Here I have collected ionisation energy, electron affinity and minimum direct gap for 6 films with (001) faces. All values were calculated with SCAN, using VASP 6.6.1. Structural relaxation was done beforehand with PBE.

| crystal | crystal structure | film | ionisation energy (eV) | electron affinity (eV) | minimum direct gap (eV) |
|---|---|---|---|---|---|
| GeO2(001) | P4_12_12 | 5.5 Å | 8.50 | 6.207 | 2.3 |
| SiO2(001) | P4_12_12 | 5.3 Å | 8.40 | 4.651 | 3.8 |
| MgC2(001) | I4/mmm | 14.1 Å | 7.07 | 4.460 | 2.8 |
| ZnAs(001) | Pbca | 11.5 Å | 4.91 | 4.110 | 1.0 |
| PbS(001) | rock salt | 15.0 Å | 4.62 | 3.548 | 1.1 |
| SnTe(001) | rock salt | 19.2 Å | 4.17 | 3.778 | 0.4 |

Broadly, a larger electron affinity comes with a higher ionisation energy in this table, although the pattern is not strict. Compare SnTe(001) and PbS(001): electron affinity 3.778 eV and 3.548 eV, ionisation energy 4.17 eV and 4.62 eV. Here the crystal with the larger electron affinity has the lower ionisation energy, against the trend. GeO2(001) has the highest ionisation energy here, at 8.50 eV, and SnTe(001) the lowest, at 4.17 eV.